Collected below are the density and mean nearest-neighbour distance of 14 crystals that contain silicon, obtained from PBE calculations carried out with VASP.

```
crystal,structure,density (g/cm³),mean nearest-neighbour distance (Å)
CoPt3Si3Ge,Pm,11.28,2.40
Co2NiPdSi3Ge,Pm,7.00,2.32
LuTaSi2O8,I-4m2,6.79,1.72
Ti2Ni2SiGe,Pmn2_1,6.37,2.42
VNi3Si3Ge,Pm,6.16,2.36
SiGe3O8,Imm2,5.56,1.85
BaZn4Si3,P4/mmm,5.18,2.65
Ti3NiSi4,Pmc2_1,4.55,2.44
Si4GeSn3,Pmm2,4.29,2.51
ZrSi4Ge4C,R3m,4.21,2.28
Si2Sn,I-4m2,3.85,2.51
Cs2SiF6,Fm-3m,3.64,2.06
Si3Sn,R-3m,3.51,2.43
Si3P4,P6_3,2.28,2.25
```

Ordering the crystals by density does not bring any clear order into their values of mean nearest-neighbour distance. Of the crystals listed, 7 contain germanium. Their mean density is 6.41 g/cm³, against 4.26 g/cm³ for the remainder. No crystal in the table exceeds CoPt3Si3Ge in density (11.28 g/cm³), and none falls below Si3P4 (2.28 g/cm³). With PBE, volumes usually come out a little too large, and densities a little too low as a result.